### Computed lattice parameter a, bulk modulus and elastic constant C44 of crystals with the rock-salt structure

Calculations with MACE-MPA-0 in MACE 0.3.16 give the lattice parameter a, bulk modulus and elastic constant C44 of 12 crystals with the rock-salt structure. The table collects the results.

```
crystal  a (Å)  bulk modulus (GPa)  C44 (GPa)
BN        3.49               323.5      622.6
NiH       3.73               190.9       75.9
CrC       4.02               349.8      107.3
AlN       4.05               248.7      293.1
PaN       4.96               215.7       64.3
ScS       5.20               105.2       39.3
GaAs      5.33                74.5       24.1
YS        5.54                89.8       29.1
GdS       5.62                78.3       30.2
GaTe      5.92                49.2       19.2
GeTe      6.01                49.1       17.9
LaBi      6.68                48.7       23.0
```

On the whole, the bulk modulus is higher where the elastic constant C44 is higher. This is a tendency, not a law. BN is an exception. Its elastic constant C44 is higher than that of CrC (622.6 GPa against 107.3 GPa). Yet its bulk modulus, 323.5 GPa, is lower than that of CrC, 349.8 GPa.